For 9 crystals of space group I-42m, the effective hole mass, estimated Vickers hardness and Debye temperature were calculated with PBEsol, using VASP 6.6.1. The results are given in the table below.

| crystal | hole mass (mₑ) | estimated Vickers hardness (GPa) | elastic Debye temperature (K) |
|---|---|---|---|
| Ga4SbAs2P | 0.08 | 6.3 | 328.5 |
| Al2GaInSb4 | 0.09 | 4.1 | 248.1 |
| Al3GaSb4 | 0.14 | 4.4 | 273.4 |
| Ga4AsP3 | 0.18 | 7.7 | 404.4 |
| Al4Sb3As | 0.18 | 4.7 | 300.1 |
| GaAl3As4 | 0.20 | 6.1 | 365.7 |
| Al4SbAs3 | 0.21 | 5.5 | 349.2 |
| B4Sb2AsP | 0.24 | 16.1 | 589.1 |
| Al3InP4 | 0.31 | 6.3 | 440.2 |

In most cases, a higher Debye temperature goes together with a larger effective hole mass. Comparing Ga4SbAs2P with Al3GaSb4 shows an exception. The Debye temperature of Ga4SbAs2P is higher (328.5 K against 273.4 K), while its effective hole mass is smaller (0.08 mₑ against 0.14 mₑ). Ga4AsP3 and Al4SbAs3 likewise go against the tendency. With a Debye temperature of 404.4 K, Ga4AsP3 is above Al4SbAs3 at 349.2 K. Even so, the effective hole mass of Ga4AsP3 is smaller: 0.18 mₑ against 0.21 mₑ. At the upper end of the effective hole mass values is Al3InP4, with 0.31 mₑ. At the lower end is Ga4SbAs2P, with 0.08 mₑ.